## Crystals of space group Cc that contain sulfur: calculated density, band gap and volume per atom

In the table that follows, each of 9 crystals of space group Cc that contain sulfur is listed with its density, band gap and volume per atom, as calculated in VASP with PBEsol.

```
crystal,density (g/cm³),band gap (eV),volume per atom (Å³)
MgSiS3,2.23,2.6,22.2
Mg4Se3S,3.02,2.6,25.2
Li2GeS3,2.53,2.5,19.9
Be3Te2S,4.54,1.8,19.2
Zn4SiS6,3.79,1.6,19.2
GaInTeS2,4.45,1.6,28.1
Cd4GeS6,4.67,1.3,23.1
Zn4GeS6,4.02,1.3,19.7
Hg2SeS,7.81,0.0,27.2
```

Of all the crystals in the table, Hg2SeS has the highest density, 7.81 g/cm³, and MgSiS3 the lowest, 2.23 g/cm³. As a rule, though not without exceptions, a larger band gap goes together with a lower density in this table. A case that runs against it is Be3Te2S, whose band gap of 1.8 eV exceeds the 1.3 eV of Zn4GeS6, while its density of 4.54 g/cm³ is higher than the value for Zn4GeS6, 4.02 g/cm³.